## Computed volume per atom, Debye temperature and longitudinal speed of sound for crystals that contain germanium

The table gives the volume per atom, Debye temperature and longitudinal speed of sound of 9 crystals that contain germanium, all of which I computed at the PBEsol level using the unnamed code.

| crystal | structure | volume per atom (Å³) | elastic Debye temperature (K) | longitudinal speed of sound (km/s) |
|---|---|---|---|---|
| Si7GeC8 | P3m1 | 10.524 | 1059 | 11.28 |
| Fe2Si3Ge | I4mm | 12.607 | 642 | 7.61 |
| CdRe3Ge2 | P6/mmm | 17.683 | 332 | 4.95 |
| Zn3Si2GeP6 | C2 | 18.995 | 466 | 6.56 |
| Sc4Au4GeSn3 | P-43m | 21.507 | 278 | 4.32 |
| LaIrGe | I4_1md | 22.088 | 180 | 3.82 |
| SiGe7 | P-43m | 22.421 | 373 | 5.28 |
| Ge6Te2Se3S | Cm | 23.000 | 271 | 3.92 |
| ZnAg2GeTe2Se2 | P1 | 26.757 | 191 | 3.56 |

I find the largest volume per atom for ZnAg2GeTe2Se2 and the smallest for Si7GeC8, at 26.757 Å³ and 10.524 Å³ respectively. In general, the volume per atom is smaller where the longitudinal speed of sound is higher, although the trend is not strict. An exception: SiGe7 has a higher longitudinal speed of sound than Sc4Au4GeSn3 (5.28 km/s against 4.32 km/s), yet its volume per atom of 22.421 Å³ is larger than the 21.507 Å³ of Sc4Au4GeSn3.